# Selected crystals that contain sulfur: calculated mean nearest-neighbour distance, formation energy and density

This table contains calculated mean nearest-neighbour distance, formation energy and density for 10 crystals that contain sulfur. Method: PET-OMAD-S+D3(BJ). Code: UPET 0.3.1. The column of mean atomic mass is obtained directly from the composition.

```
crystal       structure  mean nearest-neighbour distance (Å)  formation energy (eV/atom)  mean atomic mass (u)  density (g/cm³)
Hg6SeS5           P-4m2                                 2.53                     −0.2146                120.23            7.956
W2Se3S            P-3m1                                 2.47                     −0.6794                106.11            9.656
WSeS             P6_3mc                                 2.43                     −0.7973                 98.29            9.271
Cd5TeS4             R3m                                 2.52                     −0.5594                 81.79            5.302
Mo4TeSe3S4         P3m1                                 2.44                     −0.8166                 73.05            6.772
WMoS4              Pmma                                 2.38                     −1.0614                 68.01            6.887
Sr4SeS3           Pm-3m                                 2.98                     −2.3065                 65.70            4.139
ZnSiS3               Cc                                 2.13                     −0.7635                 37.93            3.271
BeS            wurtzite                                 2.08                     −1.1781                 20.54            2.471
BeS         zinc blende                                 2.08                     −1.1860                 20.54            2.476
```

- A higher formation energy mostly goes with a higher mean atomic mass in these crystals.
- The trend does not hold for ZnSiS3 relative to Mo4TeSe3S4: formation energy −0.7635 eV/atom against −0.8166 eV/atom, mean atomic mass 37.93 u against 73.05 u. The crystal with the higher formation energy thus has the lower mean atomic mass.
- Extremes of formation energy: maximum −0.2146 eV/atom (Hg6SeS5), minimum −2.3065 eV/atom (Sr4SeS3).